### Defect formation energy, maximum shift of a host atom and density of states near the Fermi level of point defects in crystals that contain rhodium

The table lists 10 point defects in crystals that contain rhodium. For each one it gives the defect formation energy, maximum shift of a host atom and density of states near the Fermi level. All values were calculated with r2SCAN in VASP 6.6.1.

\begin{tabular}{lrrrrr}
\hline
crystal & crystal structure & defect & defect formation energy (eV) & max. shift of a host atom (Å) & DOS within 0.4 eV of the Fermi level (states/eV per atom) \\
\hline
Rh2Bi & antifluorite & Bi vacancy, cell of 23 atoms & 3.234 & 1.0 & 0.72 \\
CaRh2B2 & Fddd & Ca-on-Rh antisite, cell of 30 atoms & 4.681 & 0.7 & 0.30 \\
Rh & fcc & Rh interstitial, cell of 28 atoms & 7.898 & 0.4 & 1.28 \\
Rh3Pb2Se2 & R-3m & Rh-on-Pb antisite (6-fold site), cell of 28 atoms & 2.245 & 0.3 & 0.47 \\
RhB & NiAs type & Rh-on-B antisite, cell of 32 atoms & 5.142 & 0.2 & 0.31 \\
AlAgRhRu & F-43m & Al-on-Ru antisite, cell of 32 atoms & -1.547 & 0.1 & 0.89 \\
Al2CoRh & P4/mmm & Al-on-Rh antisite, cell of 32 atoms & 2.378 & 0.1 & 0.29 \\
AlRh3 & P6\_3/mmc & Rh vacancy, cell of 23 atoms & 1.685 & 0.1 & 0.90 \\
LiAl2Rh & Heusler & Rh vacancy, cell of 31 atoms & 3.389 & 0.1 & 0.34 \\
Al4NiRhRu2 & Pmm2 & Ni-on-Al antisite (next to 6 Al, 2 Rh and 6 Ru), cell of 32 atoms & 2.349 & 0.0 & 0.33 \\
\hline
\end{tabular}

In this table, defect formation energy and density of states near the Fermi level show no clear relation.